For 11 sheets that contain sulfur I calculated the minimum direct gap, ionisation energy and electron affinity with LAK, running the calculations in VASP. The table lists the results. I took the crystal structures as relaxed with PBE+D3(BJ) and did not relax them again.

| crystal | form | minimum direct gap (eV) | ionisation energy (eV) | electron affinity (eV) |
|---|---|---|---|---|
| PtS2 | 3 layers | 1.44 | 5.7 | 4.8 |
| TiSn4S10 | 2 layers | 1.45 | 7.0 | 5.7 |
| ZrSn3S8 | 2 layers | 1.75 | 7.1 | 5.7 |
| HfS3 | 2 layers | 1.76 | 6.4 | 4.7 |
| WMoS4 | 3 layers | 1.77 | 5.4 | 4.3 |
| MoS2 | turned 180°, S over Mo | 1.91 | 5.7 | 4.3 |
| WS2 | turned 180°, S over W | 2.10 | 5.4 | 3.9 |
| ZrHf2S6 | 2 layers | 2.11 | 6.8 | 5.2 |
| InS | 2 layers | 2.12 | 6.5 | 4.4 |
| SnS2 | 4 layers | 2.38 | 7.1 | 5.0 |
| HfS2 | 3 layers | 2.50 | 6.8 | 5.1 |

The ionisation energy and the minimum direct gap appear unrelated in this set of crystals.